Change in volume per atom, maximum gap near the Fermi level and distance to the site's neighbours, calculated for point defects in crystals that contain aluminium

For 9 point defects in crystals that contain aluminium, change in volume per atom, maximum gap near the Fermi level and distance to the site's neighbours were calculated with r2SCAN in VASP, and the table gives the results.

```
crystal     crystal structure                      defect  change in volume (%)  max. gap near the Fermi level (eV)  mean distance to neighbours (Å)
InAlN2                   P3m1                     6.25% S                   3.7                               0.858                           2.4492
ZnAl2O4                spinel                      25% Ga                   1.6                               3.981                           1.9828
ScAl3C3              P6_3/mmc  Sn-doped, cell of 42 atoms                   1.5                               0.391                           2.1761
Al3InN4                    Pm                     12.5% C                   1.5                               1.774                           2.0145
AlGa6As5P2                R3m                    16.7% Se                   1.4                               0.925                           2.5700
Al3As2P                  Imm2  Ge-doped, cell of 30 atoms                   0.6                               1.592                           2.4961
AlGa2InO6                  R3  Si-doped, cell of 40 atoms                   0.1                               3.208                           1.8542
AlInAsP                  Pmm2  Si-doped, cell of 32 atoms                   0.0                               1.377                           2.3806
AlGa3P4                    Cm   N-doped, cell of 32 atoms                  −3.6                               1.587                           2.0305
```

A larger maximum gap near the Fermi level tends to go with a smaller distance to the site's neighbours, with some exceptions. The tendency fails for Ge-doped Al3As2P and Sn-doped ScAl3C3: maximum gap near the Fermi level 1.592 eV against 0.391 eV, distance to the site's neighbours 2.4961 Å against 2.1761 Å. The crystal with the larger maximum gap near the Fermi level, Ge-doped Al3As2P, has the larger distance to the site's neighbours. The maximum gap near the Fermi level is largest for ZnAl2O4 with 25% Ga and smallest for Sn-doped ScAl3C3.